Crystals that contain oxygen: calculated band gaps

We calculated the band gaps of 9 crystals that contain oxygen with r2SCAN+D3(BJ) in GPAW. The results are collected in the table below. Before these calculations, the structures had been relaxed with PBE, which is a different method. The mean atomic mass in the table is not a result of the calculations. It follows directly from the chemical formula.

| crystal | structure | band gap (eV) | mean atomic mass (u) |
|---|---|---|---|
| BaSrCuTeO2 | P4mm | 0.000 | 75 |
| ZnO | zinc blende | 1.058 | 41 |
| ZnO | wurtzite | 1.160 | 41 |
| AlIn3O6 | R3 | 2.163 | 47 |
| MgZnO2 | P3m1 | 2.225 | 30 |
| SnO2 | R32 | 2.646 | 50 |
| ZnAl2O4 | spinel | 4.508 | 26 |
| Si2GeO6 | C222 | 5.186 | 25 |
| SiO2 | P3_121 | 6.398 | 20 |

The band gap and the mean atomic mass tend to move in opposite directions: a larger band gap usually goes with a lower mean atomic mass. SnO2 and ZnO (zinc blende) do not follow this tendency. SnO2 has the larger band gap (2.646 eV against 1.058 eV), but its mean atomic mass is higher (50 u against 41 u). The largest band gap in the table belongs to SiO2 (6.398 eV), and the smallest to BaSrCuTeO2 (0.000 eV).